# Effective electron mass and band gap of crystals that contain magnesium: calculated values

Calculations with PBE in FLEUR MaX-R8.1 were made for 10 crystals that contain magnesium, and the effective electron mass and band gap obtained from them are listed below. Relaxation of the crystal structures had been carried out earlier, with PBEsol.

```
crystal,structure,electron mass (mₑ),band gap (eV)
MgF2,Pa-3,0.5,7.045
Mg2GeO4,spinel,0.3,3.341
MgS,rock salt,0.3,2.817
MgSe,rock salt,0.3,1.821
Mg2TeS,P-4m2,0.3,1.727
Mg5Sn2O7,C2/m,0.4,1.103
NaMgCuTe2,P-4m2,0.1,1.083
Mg3As2,Pn-3m,0.1,0.664
Mg3SbP,P3m1,0.2,0.654
Mg2ZnCdSe4,R-3m,0.2,0.487
```

Crystals with a larger band gap tended to have a larger effective electron mass as well. One exception was Mg2GeO4: its band gap was larger than that of Mg5Sn2O7 (3.341 eV against 1.103 eV), yet its effective electron mass, 0.3 mₑ, was smaller than the 0.4 mₑ of Mg5Sn2O7. With a band gap of 1.103 eV for Mg5Sn2O7 and 1.083 eV for NaMgCuTe2, the two were almost equal in this respect, yet their effective electron mass differed clearly, at 0.4 mₑ against 0.1 mₑ.